**Crystals with the zinc-blende structure: density, band gap, formation energy and lattice parameter a**

Each row is one of 13 crystals with the zinc-blende structure. The columns hold density, band gap, formation energy and lattice parameter a. The values come from r2SCAN+rVV10 calculations run in VASP.

```
crystal  density (g/cm³)  band gap (eV)  formation energy (eV/atom)  a (Å)
ZnS                4.183           2.72                       -1.02  5.368
PbO                8.529           0.53                       -1.00  5.581
ZnSe               5.327           1.87                       -0.82  5.646
AlP                2.361           1.86                       -0.73  5.463
TlI                4.628           2.78                       -0.70  7.805
PbTe               5.860           0.64                       -0.19  7.240
InN                6.880           0.00                       -0.17  4.992
SiGe               3.953           0.72                        0.02  5.531
GeSn               5.596           0.00                        0.03  6.101
GeS                3.186           0.00                        0.13  6.021
GePb               7.390           0.00                        0.26  6.312
GeTe               4.482           0.00                        0.31  6.670
CO                 2.299           0.00                        2.36  4.326
```

The formation energy ranges from -1.02 eV/atom for ZnS to 2.36 eV/atom for CO. Crystals with a higher formation energy mostly have a smaller band gap. Compare TlI with PbO. The formation energy of TlI, -0.70 eV/atom, is higher than the -1.00 eV/atom of PbO. The band gap of TlI, 2.78 eV, is larger than the 0.53 eV of PbO. This goes against the tendency.